### Results for antimony vacancies in crystals that contain antimony: defect formation energy, outward shift of the neighbours and maximum shift of a host atom

The table lists defect formation energy, outward shift of the neighbours and maximum shift of a host atom for 10 antimony vacancies in crystals that contain antimony, calculated with r2SCAN in the unnamed code.

| crystal | crystal structure | defect | defect formation energy (eV) | mean outward shift of neighbours (Å) | max. shift of a host atom (Å) |
|---|---|---|---|---|---|
| SrCuSb | P6_3/mmc | Sb vacancy, cell of 23 atoms | 3.98 | 0.059 | 0.059 |
| FeNiSb | R3m | Sb vacancy, cell of 23 atoms | 3.59 | 0.025 | 0.116 |
| ZnGeSb2 | I-42d | Sb vacancy, cell of 31 atoms | 1.85 | 0.009 | 0.471 |
| PtSb2 | Pa-3 | Sb vacancy, cell of 23 atoms | 2.72 | -0.022 | 0.289 |
| NaSb | P2_1/c | Sb vacancy (site 2 of 2), cell of 31 atoms | 1.21 | -0.059 | 0.348 |
| Al3In3Sb5As | Pmm2 | Sb vacancy (site 1 of 5), cell of 23 atoms | 3.02 | -0.262 | 0.911 |
| BaMn2Sb2 | I4/mmm | Sb vacancy, cell of 24 atoms | 2.97 | -0.292 | 0.507 |
| Ga2SbAs | R3m | Sb vacancy, cell of 27 atoms | 2.75 | -0.324 | 0.626 |
| Ga3InSb3As | Amm2 | Sb vacancy (next to 2 Ga and 2 In), cell of 31 atoms | 1.68 | -0.393 | 0.750 |
| GaIn2SbAs2 | P3m1 | Sb vacancy (next to 3 Ga and 1 In), cell of 35 atoms | 2.56 | -0.693 | 2.883 |

- The largest maximum shift of a host atom belongs to the Sb vacancy in GaIn2SbAs2 (2.883 Å), the smallest to the Sb vacancy in SrCuSb (0.059 Å).
- As a rule, where the maximum shift of a host atom is larger, the outward shift of the neighbours is smaller.
- Exceptions exist, among them the Sb vacancy in Al3In3Sb5As and the Sb vacancy in Ga2SbAs. The maximum shift of a host atom of the Sb vacancy in Al3In3Sb5As is larger (0.911 Å versus 0.626 Å), while its outward shift of the neighbours is larger (-0.262 Å versus -0.324 Å).
- The mean maximum shift of a host atom is 1.515 Å for the 3 crystals that contain indium and 0.345 Å for all others.

These are neutral defects. Their energies count atoms as exchanged with the pure elements.